Crystals that contain antimony: bulk modulus, density, Poisson's ratio and mean nearest-neighbour distance

We calculate the bulk modulus, density, Poisson's ratio and mean nearest-neighbour distance of 16 crystals that contain antimony with PET-OMat-S, using UPET, and collect the results below.

```
crystal       structure  bulk modulus (GPa)  density (g/cm³)  Poisson's ratio  mean nearest-neighbour distance (Å)
InAuSb2             R3m                43.4             7.00            0.426                                 2.75
Ba2SbI             P3m1                17.6             4.07            0.401                                 3.48
In2Ni3Pd3Sb2       Pmm2               115.2             9.05            0.389                                 2.61
TaSbS2            P-6m2                86.2             7.20            0.361                                 2.56
Mn2Co2SbAs        P-4m2               132.3             7.75            0.313                                 2.43
In2SbP              R3m                43.5             5.06            0.295                                 2.66
V2MnCoSb2           R3m               119.0             7.71            0.283                                 2.48
AlIn2SbAs2           Cm                48.5             4.96            0.274                                 2.59
YGaSb2           C222_1                56.6             6.45            0.270                                 2.90
GaIn4SbAs4         Imm2                47.2             5.32            0.269                                 2.63
Al6Sb5P              Pm                52.2             3.90            0.262                                 2.59
Al3Sb2As             Cm                53.6             3.97            0.258                                 2.57
Al4SbAs3           Amm2                61.3             3.75            0.257                                 2.51
AlB3Sb4            Amm2                74.4             5.32            0.237                                 2.35
Li6Sb2Se3S3          P1                20.4             3.31            0.172                                 2.50
B3SbAsP            Imm2               122.1             4.94            0.167                                 2.08
```

- A higher bulk modulus usually goes with a smaller mean nearest-neighbour distance in this set.
- One exception is YGaSb2 compared with Li6Sb2Se3S3. Its bulk modulus is higher (56.6 GPa against 20.4 GPa), while its mean nearest-neighbour distance is larger (2.90 Å against 2.50 Å).
- Mn2Co2SbAs tops the table in bulk modulus with 132.3 GPa. Ba2SbI sits at the bottom with 17.6 GPa.